We computed the transverse speed of sound, mean nearest-neighbour distance and density of 14 crystals that contain gallium at the HSE06 level in VASP, and the table gathers the values. Unlike the calculated values, the mean atomic mass comes from the formula rather than from the calculations.

```
crystal      structure  transverse speed of sound (km/s)  mean atomic mass (u)  mean nearest-neighbour distance (Å)  density (g/cm³)
GaAgSe2          I-42d                             1.878                  83.9                                 2.48            5.554
AgGaS2            P3m1                             1.885                  60.4                                 2.45            5.298
AlGa2Ag3S6        P31m                             2.310                  56.9                                 2.42            5.041
GaInCdSiAs4        I-4                             2.662                  78.1                                 2.44            5.255
Ga2CdSiAs4       I-42m                             2.853                  72.5                                 2.42            5.131
Al4GaSb2As3      I-4m2                             3.055                  64.6                                 2.53            4.250
GaBiTeO6          P312                             3.102                  55.8                                 1.98            7.228
GaInP2            P3m1                             3.125                  61.6                                 2.41            4.465
GaBiSeO6          P312                             3.239                  50.4                                 1.88            6.986
GaBiSO6           P312                             3.395                  45.2                                 1.78            6.710
Al4GaAs3P2       I-4m2                             3.696                  46.4                                 2.41            3.534
Al4GaAs3N2       I-4m2                             3.743                  43.0                                 2.21            4.179
Mg2AlGa3O8        R-3m                             4.338                  29.5                                 1.95            4.826
GaAlN2            P3m1                             5.077                  31.2                                 1.90            4.780
```

On the whole, the transverse speed of sound falls as the mean atomic mass rises. One departure concerns Ga2CdSiAs4 and AgGaS2. With 72.5 u, Ga2CdSiAs4 has a higher mean atomic mass than AgGaS2 with 60.4 u, but its transverse speed of sound is higher: 2.853 km/s compared with 1.885 km/s. Calculations of this kind do not tell us whether all of these crystals can be made, and some of them exist only on paper.